The table lists maximum atomic spin moment, density of states near the Fermi level and work function for 9 films with (010) faces. All values were calculated with PBE in GPAW.

```
crystal          crystal structure                     film  max. spin moment of an atom (μB)  DOS within 0.2 eV of the Fermi level (states/eV per atom)  work function (eV)
TiNi4Si2Ge(010)                  –  12 Å, Ti at the surface                               0.2                                                       0.66               4.109
TaVO4(010)                    Cmmm                   10.1 Å                               1.7                                                       0.55               4.856
FeCoB2(010)                 Pmc2_1                    3.9 Å                               2.4                                                       0.95               4.578
Al3CoNi2(010)                 Cmmm                   12.3 Å                               0.0                                                       0.57               4.854
HfTi2TaSi4(010)                  –  10 Å, Ta at the surface                               0.1                                                       0.68               4.272
VFeB2(010)                    Amm2                    6.0 Å                               2.0                                                       0.73               4.446
FeCo(010)                     Cmmm                    8.1 Å                               2.9                                                       0.90               4.871
Fe3Pd(010)                    Cmmm                    6.3 Å                               2.9                                                       0.93               4.811
Co2Rh(010)                    Immm                    3.6 Å                               1.9                                                       1.26               4.575
```

Maximum atomic spin moment and density of states near the Fermi level go together, as a rule. A larger maximum atomic spin moment mostly comes with a higher density of states near the Fermi level. Exceptions exist. Take FeCo(010): its maximum atomic spin moment, 2.9 μB, is larger than that of Co2Rh(010), 1.9 μB. Yet its density of states near the Fermi level, 0.90 states/eV per atom, is lower than that of Co2Rh(010), 1.26 states/eV per atom. The 4 crystals that contain cobalt have a mean density of states near the Fermi level of 0.92 states/eV per atom. The others average 0.71 states/eV per atom. No crystal in the table exceeds Co2Rh(010) in density of states near the Fermi level, at 1.26 states/eV per atom. None falls below TaVO4(010), at 0.55 states/eV per atom.